Below are 8 crystals of space group R3 with their density, lattice parameter c and minimum direct gap. The values come from calculations with r2SCAN+D3(BJ)-ATM, run in the unnamed plane-wave code.

| crystal | density (g/cm³) | c (Å) | minimum direct gap (eV) |
|---|---|---|---|
| In7As6P | 5.5 | 10.49 | 0.3 |
| Ti2AlCuO6 | 4.8 | 13.43 | 1.1 |
| Zn2SiSnO6 | 6.4 | 13.22 | 2.9 |
| LaSc2BiO6 | 6.6 | 14.14 | 3.4 |
| YAlGaInO6 | 6.2 | 13.22 | 3.6 |
| YGa3O6 | 6.2 | 13.65 | 3.9 |
| HfZn2SiO6 | 7.3 | 13.46 | 4.2 |
| Sc3GaO6 | 4.2 | 14.71 | 4.9 |

The lattice parameter c and the minimum direct gap tend to rise together. A larger lattice parameter c mostly goes with a larger minimum direct gap. One exception is LaSc2BiO6. It has a larger lattice parameter c than HfZn2SiO6 (14.14 Å against 13.46 Å), but a smaller minimum direct gap (3.4 eV against 4.2 eV). Ti2AlCuO6 and HfZn2SiO6 are close in lattice parameter c (13.43 Å and 13.46 Å). They are far apart in minimum direct gap (1.1 eV and 4.2 eV). The lattice parameter c ranges from 10.49 Å for In7As6P to 14.71 Å for Sc3GaO6.